## Calculated values of electron–phonon coupling constant and mean nearest-neighbour distance across crystals of space group Cmmm

Using PBEsol as implemented in the unnamed plane-wave code, we computed the electron–phonon coupling constant and mean nearest-neighbour distance of 16 crystals of space group Cmmm. The table below summarizes these values.

| crystal | electron–phonon coupling λ | mean nearest-neighbour distance (Å) |
|---|---|---|
| ZrTi3N4 | 0.72 | 2.1247 |
| Hf4CN3 | 0.52 | 2.2561 |
| Al3Ag | 0.46 | 2.8265 |
| V5In | 0.45 | 2.4900 |
| V4C3 | 0.44 | 2.0032 |
| TaMo | 0.34 | 2.7326 |
| In3Ni2Au | 0.27 | 2.6476 |
| TiTaMo4 | 0.24 | 2.6990 |
| ZrTi3C4 | 0.21 | 2.1730 |
| NbWSi4 | 0.21 | 2.6418 |
| TaWSi4 | 0.20 | 2.6407 |
| HfTi2N | 0.20 | 2.0950 |
| VWSi4 | 0.18 | 2.5642 |
| Al3Ni5 | 0.14 | 2.4557 |
| WMoSi2Ge2 | 0.11 | 2.6229 |
| NiCu3 | 0.09 | 2.4921 |

The values of the electron–phonon coupling constant span from 0.09, found for NiCu3, to 0.72, found for ZrTi3N4. The electron–phonon coupling constant does not follow the mean nearest-neighbour distance in any evident way across this set.